# Crystals that contain phosphorus: band gaps

Using the unnamed code with PBE0, we computed the band gaps of 7 crystals that contain phosphorus. The table gives the values. Structure relaxation had been done in advance, with PBEsol. The column for mean atomic mass came from the formula alone, not from the calculations.

```
crystal    structure  band gap (eV)  mean atomic mass (u)
Al7AsP6           Cm          2.899                    32
Al4SbAs2P         Cm          2.233                    51
Ga3As2P         P3m1          2.329                    65
GaIn6P7          R3m          1.958                    70
KCd4P3          R-3m          1.251                    73
Nb2AsP            Pc          0.000                    73
CsCd4P3         R-3m          1.233                    84
```

Crystals with a larger band gap mostly had a lower mean atomic mass, though not in every case. The trend did not hold for Ga3As2P and Al4SbAs2P: Ga3As2P had the larger band gap (2.329 eV, against 2.233 eV for Al4SbAs2P), but its mean atomic mass, 65 u, was higher than that of Al4SbAs2P, 51 u. The largest band gap in the table was found for Al7AsP6, at 2.899 eV. The smallest band gap was that of Nb2AsP, at 0.000 eV.